Below are 12 films that contain sulfur with their minimum direct gap, ionisation energy and electron affinity. I computed every value in VASP at the PW91 level. All structures come from an earlier relaxation with PBEsol, and I used them as they were.

```
crystal           crystal structure    film  minimum direct gap (eV)  ionisation energy (eV)  electron affinity (eV)
Al2S3(10-10)                   R-3c   3.5 Å                    2.951                   6.341                   3.390
LiGaS2(10-10)                 P-3m1  15.3 Å                    1.526                   6.317                   4.928
ZnHgSeS(11-20)                 P3m1   4.0 Å                    2.122                   5.946                   3.823
ZnCdSeS(11-20)                  R3m   8.1 Å                    1.834                   5.899                   4.065
CdHgS2(11-20)                  P3m1   4.2 Å                    1.893                   5.893                   4.000
MgHg2SeS2(100)                I-4m2   8.4 Å                    1.076                   5.671                   4.595
CdHgTeS(11-20)                 P3m1   4.4 Å                    1.972                   5.550                   3.578
MgS(110)                  rock salt  11.0 Å                    1.798                   5.132                   3.334
Pb3TeSeS(11-20)                P3m1   6.5 Å                    0.829                   4.548                   4.001
SnPbTeS(11-20)                  R3m   8.6 Å                    0.955                   4.526                   3.678
CdPb2SeS2(10-10)              P-3m1   3.6 Å                    0.890                   4.490                   3.968
NaS(10-10)                    P-62m  17.6 Å                    1.192                   3.720                   3.396
```

Of all the crystals here, Al2S3(10-10) has the highest ionisation energy (6.341 eV) and NaS(10-10) the lowest ionisation energy (3.720 eV). Most crystals with a higher ionisation energy also come out with a larger minimum direct gap. This does not hold for LiGaS2(10-10) and CdHgTeS(11-20): LiGaS2(10-10) has the higher ionisation energy of the two, 6.317 eV against 5.550 eV, and still the smaller minimum direct gap, 1.526 eV against 1.972 eV. Pb3TeSeS(11-20) is a further exception when compared with NaS(10-10). Its ionisation energy of 4.548 eV is higher than the 3.720 eV of NaS(10-10), and still its minimum direct gap of 0.829 eV is smaller than the 1.192 eV of NaS(10-10). For the 3 crystals that contain lead, the ionisation energy averages 4.521 eV, against 5.608 eV for the remaining ones. Al2S3(10-10) and LiGaS2(10-10) show how far apart the minimum direct gap can be at nearly equal ionisation energy: 6.341 eV and 6.317 eV for the ionisation energy, 2.951 eV and 1.526 eV for the minimum direct gap.